I calculated the change in volume per atom, distance to the site's neighbours, density of states near the Fermi level and substitution energy of 9 vanadium-doped crystals with PBE, using the unnamed plane-wave code, and the table lists the results.

```
crystal,crystal structure,defect,change in volume (%),mean distance to neighbours (Å),DOS within 0.4 eV of the Fermi level (states/eV per atom),substitution energy (eV)
Ta2NbGe6,C222,"V-doped, cell of 36 atoms",-0.7,2.77,0.366,0.262
CdSnTe3,R3m,"V-doped, cell of 35 atoms",-0.3,2.75,0.604,-0.206
HfTiSi2,Pmc2_1,"V-doped, cell of 32 atoms",-0.6,2.67,0.393,1.013
HfW2,cubic Laves,"V-doped, cell of 24 atoms",-0.7,2.66,0.498,0.019
Hf5NbCN5,P3m1,"V-doped, cell of 36 atoms",-1.1,2.26,0.316,1.538
W2MoN3,Cm,"V-doped, cell of 36 atoms",-0.8,2.16,0.538,-2.027
TaMoN2,P-3m1,"V-doped, cell of 32 atoms",-0.7,2.16,0.427,-1.126
ZrTi3N4,Cmmm,"V-doped, cell of 32 atoms",-1.9,2.15,0.429,1.211
W3Mo5N8,Cm,"V-doped, cell of 32 atoms",-0.9,2.14,0.428,-1.728
```

I see a general tendency for the change in volume per atom to be larger in crystals whose distance to the site's neighbours is larger. The tendency does not hold for V-doped Ta2NbGe6 and V-doped HfTiSi2: with 2.77 Å the distance to the site's neighbours of V-doped Ta2NbGe6 is larger than the 2.67 Å of V-doped HfTiSi2, while the change in volume per atom of V-doped Ta2NbGe6, −0.7 %, is smaller than that of V-doped HfTiSi2, −0.6 %. The change in volume per atom ranges from −1.9 % for V-doped ZrTi3N4 to −0.3 % for V-doped CdSnTe3.

The defects are neutral, and their energies are for atoms exchanged with the pure elements.